Calculations with SevenNet-l3i5+D3(BJ) in SevenNet were carried out for 9 crystals that contain silicon, and the resulting mean nearest-neighbour distance and formation energy are collected in the table. The mean atomic mass in the table is not a result of the calculations but follows directly from the formula.

<table>
<tr><th>crystal</th><th>structure</th><th>mean atomic mass (u)</th><th>mean nearest-neighbour distance (Å)</th><th>formation energy (eV/atom)</th></tr>
<tr><td>LiSiBO4</td><td>I-4</td><td>15.7</td><td>1.58</td><td>-2.627</td></tr>
<tr><td>HfSi3O8</td><td>P3m1</td><td>32.6</td><td>1.64</td><td>-2.850</td></tr>
<tr><td>Si2GeSnO8</td><td>C2</td><td>31.3</td><td>1.68</td><td>-2.108</td></tr>
<tr><td>Mg2SiGeO6</td><td>Cc</td><td>24.5</td><td>1.75</td><td>-2.527</td></tr>
<tr><td>ZrSi4GeN8</td><td>P1</td><td>27.7</td><td>1.76</td><td>-0.941</td></tr>
<tr><td>SiO2</td><td>rutile</td><td>20.0</td><td>1.77</td><td>-2.730</td></tr>
<tr><td>ZrSiGe2O8</td><td>Immm</td><td>32.7</td><td>1.88</td><td>-2.248</td></tr>
<tr><td>Si5PbC6</td><td>P31m</td><td>35.0</td><td>1.90</td><td>0.050</td></tr>
<tr><td>ZrSi4C5</td><td>R3m</td><td>26.4</td><td>1.91</td><td>-0.133</td></tr>
</table>

The highest formation energy in the table is found for Si5PbC6 (0.050 eV/atom), and the lowest formation energy for HfSi3O8 (-2.850 eV/atom). A higher formation energy mostly goes together with a larger mean nearest-neighbour distance in this table. An exception is found for Si2GeSnO8 and SiO2: Si2GeSnO8 has the higher formation energy of the two (-2.108 eV/atom against -2.730 eV/atom), yet its mean nearest-neighbour distance is smaller (1.68 Å against 1.77 Å). The mean formation energy is -2.515 eV/atom for the 6 crystals that contain oxygen and -0.341 eV/atom for all others in the table.